**Sheets that contain magnesium: calculated minimum direct gap, ionisation energy and electron affinity**

This table holds the minimum direct gap, ionisation energy and electron affinity that I calculated for 12 sheets that contain magnesium. The calculations were done with HSE06@PBE in GPAW. The crystal structures were relaxed beforehand with PBE+D3(BJ).

```
crystal	form	minimum direct gap (eV)	ionisation energy (eV)	electron affinity (eV)
MgCl2	3 layers	7.2	9.09	1.90
MgZnCl4	4 layers	6.0	8.93	3.02
MgCdCl4	single layer	5.6	8.86	3.28
MgBr2	single layer	6.0	8.12	2.09
Mg2Br3Cl	2 layers	6.0	8.12	2.16
MgZnBr4	2 layers	4.7	7.95	3.28
Mg2SnBr6	single layer	4.0	6.81	3.15
MgHgI4	single layer	3.0	6.78	3.85
MgPb3I8	2 layers	3.2	6.51	3.35
MgH2O2	3 layers	5.0	5.88	0.85
MgZnH4O4	2 layers	4.5	5.48	1.03
Mg4H2O5	single layer	4.2	4.98	0.83
```

Of all the crystals, MgCl2 has the largest minimum direct gap, at 7.2 eV, and MgHgI4 has the smallest, at 3.0 eV. On the whole, a larger minimum direct gap goes with a higher ionisation energy in this table. An exception is MgH2O2: its minimum direct gap (5.0 eV) is larger than that of Mg2SnBr6 (4.0 eV), yet its ionisation energy (5.88 eV) is lower than that of Mg2SnBr6 (6.81 eV). Comparing MgZnH4O4 with MgHgI4 gives another exception. MgZnH4O4 has the larger minimum direct gap, 4.5 eV compared with 3.0 eV. Its ionisation energy, however, is lower, with 5.48 eV for MgZnH4O4 and 6.78 eV for MgHgI4. For the 4 crystals that contain chlorine, the minimum direct gap averages 6.2 eV. For all other crystals in the table it averages 4.3 eV.